**Calculated change in volume per atom and distance to the site's neighbours of point defects in crystals that contain nitrogen**

Below are change in volume per atom and distance to the site's neighbours of 9 point defects in crystals that contain nitrogen, calculated with MACE-MPA-0 using MACE.

```
crystal    crystal structure                                            defect  change in volume (%)  mean distance to neighbours (Å)
CdGeN2                  P3m1  11.1% Al, +1% biaxial strain in the (0001) plane                  -0.3                            1.813
MoN                 P6_3/mmc                                          6.25% Zn                   0.5                            2.237
InAlN2                  P3m1   12.5% O, +1% biaxial strain in the (0001) plane                   0.6                            2.135
Mg2SiSnN4                I-4                        Al-doped, cell of 32 atoms                   1.2                            1.896
ZnSiN2                Pna2_1                        Ga-doped, cell of 32 atoms                   1.3                            1.926
ZrTi2N3                P-3m1                        Bi-doped, cell of 24 atoms                   3.6                            2.416
GaAl3N4                   Pm                                          16.7% Sc                   4.1                            2.046
MgSiN2                Pna2_1                                          12.5% Se                  11.3                            2.317
Zr4HfN5                 R-3m                                            25% Sn                  19.5                            3.099
```

The largest change in volume per atom in the table belongs to Zr4HfN5 with 25% Sn, at 19.5 %, and the smallest to CdGeN2 with 11.1% Al, at -0.3 %. Crystals with a larger change in volume per atom mostly have a larger distance to the site's neighbours as well. Compare Ga-doped ZnSiN2 with MoN with 6.25% Zn. Ga-doped ZnSiN2 has the larger change in volume per atom, 1.3 % against 0.5 %, and still its distance to the site's neighbours of 1.926 Å is smaller than the 2.237 Å of MoN with 6.25% Zn.